Calculations with r2SCAN+rVV10, carried out in VASP, provide the band gap, ionisation energy and electron affinity of the 10 sheets that contain selenium listed in the table below. The crystal structures used in these calculations had previously been relaxed with rev-vdW-DF2.

| crystal | form | band gap (eV) | ionisation energy (eV) | electron affinity (eV) |
|---|---|---|---|---|
| B2SeC | 2 layers | 0.60 | 4.0 | 3.4 |
| GeSnSeS | single layer | 0.84 | 4.9 | 4.0 |
| MgIn2Se4 | 2 layers | 0.94 | 5.6 | 4.7 |
| Sb2Se3 | 2 layers | 0.94 | 5.2 | 4.3 |
| GeSe | 4 layers | 1.02 | 4.7 | 3.7 |
| Ti2Tl2AsPSe10 | 2 layers | 1.04 | 5.9 | 4.9 |
| SnSe | 2 layers | 1.04 | 4.6 | 3.5 |
| Sc2Ge2Se5 | single layer | 1.14 | 6.0 | 4.9 |
| WSe2 | turned 180°, Se over a hollow | 1.58 | 5.3 | 3.7 |
| PtSnSe4 | single layer | 1.63 | 6.2 | 4.6 |

The band gap and the ionisation energy tend to increase together: crystals with a larger band gap mostly show a higher ionisation energy. The tendency does not hold for SnSe and MgIn2Se4. The band gap is 1.04 eV for SnSe and 0.94 eV for MgIn2Se4, but the ionisation energy of SnSe, 4.6 eV, is lower than the 5.6 eV of MgIn2Se4. In band gap, GeSe and Ti2Tl2AsPSe10 are almost equal, at 1.02 eV and 1.04 eV. In ionisation energy, by contrast, they differ distinctly, at 4.7 eV and 5.9 eV. Of the crystals in the table, PtSnSe4 has the largest band gap (1.63 eV) and B2SeC the smallest (0.60 eV).